Table lists 9 crystals that contain nitrogen with density and volume per atom, calculated with CHGNet 0.3.0 in the chgnet package. Mean atomic mass: taken from the formula, not computed. Calculations like these say nothing about whether each crystal can actually be made. Some of them exist only on paper.

| crystal | structure | mean atomic mass (u) | density (g/cm³) | volume per atom (Å³) |
|---|---|---|---|---|
| Ti3NbN4 | I4/mmm | 37 | 6.10 | 9.96 |
| YAl7N8 | P3m1 | 24 | 3.51 | 11.53 |
| Y2AlInN4 | P3m1 | 47 | 4.87 | 16.00 |
| ZnSiN2 | R3m | 30 | 4.67 | 10.80 |
| Ta3NbN4O4 | Cm | 63 | 7.57 | 13.82 |
| AlIn2N3 | Immm | 50 | 7.15 | 11.56 |
| Y2TaN3O | Immm | 60 | 7.26 | 13.61 |
| ScIn3N4 | Pm | 56 | 5.85 | 15.80 |
| AlInSbN | P3m1 | 69 | 5.29 | 21.80 |

Where the density is higher, the mean atomic mass is mostly higher too. Counterexample: density of AlIn2N3 is higher than that of AlInSbN (7.15 g/cm³, 5.29 g/cm³), yet the mean atomic mass of AlIn2N3 is lower (50 u, 69 u).

Density of AlInSbN is below that of AlIn2N3 while its atoms are heavier. Explanation: more volume per atom, 21.80 Å³ for AlInSbN and 11.56 Å³ for AlIn2N3. Of all entries, Ta3NbN4O4 has the highest density and YAl7N8 the lowest (7.57 g/cm³ and 3.51 g/cm³).